This table holds calculated mean nearest-neighbour distance and density for 14 crystals of three elements. The method was SevenNet-l3i5, and the program was SevenNet. The mean atomic mass column follows directly from each formula.

| crystal | structure | mean nearest-neighbour distance (Å) | mean atomic mass (u) | density (g/cm³) |
|---|---|---|---|---|
| Al5GaN6 | P31m | 1.906 | 24.1 | 3.7 |
| Si3GeO8 | C2/m | 1.785 | 23.7 | 4.7 |
| SiGe5Sn2 | P3m1 | 2.547 | 78.6 | 5.0 |
| SrZrO3 | P4mm | 2.193 | 45.4 | 5.1 |
| CrW3O12 | I4mm | 1.826 | 49.7 | 5.9 |
| LaYO3 | P3m1 | 2.348 | 55.2 | 6.0 |
| La3ScO | Pm-3m | 2.758 | 95.5 | 6.0 |
| Cr3Te2Se | P-6m2 | 2.781 | 81.7 | 6.1 |
| Ni4Si3Ge | R3 | 2.361 | 49.0 | 6.8 |
| LaRh3B | Pm-3m | 2.322 | 91.7 | 9.6 |
| Hf5S2N5 | C2/m | 2.239 | 85.6 | 9.8 |
| CePt2Si2 | P4/nmm | 2.601 | 117.3 | 10.9 |
| WMo3N2 | C2/m | 2.091 | 83.3 | 11.3 |
| TaNbMo | I4mm | 2.801 | 123.3 | 11.7 |

Of all entries, TaNbMo has the largest mean nearest-neighbour distance (2.801 Å) and Si3GeO8 the smallest (1.785 Å). As a rule, though not in every case, the crystals with a larger mean nearest-neighbour distance also have a higher mean atomic mass. An exception is Ni4Si3Ge. Its mean nearest-neighbour distance, 2.361 Å, is larger than that of WMo3N2, 2.091 Å, but its mean atomic mass, 49.0 u, is lower than the 83.3 u of WMo3N2. With mean nearest-neighbour distance 2.361 Å for Ni4Si3Ge and 2.322 Å for LaRh3B, the two are close, yet their mean atomic masses differ clearly: 49.0 u against 91.7 u.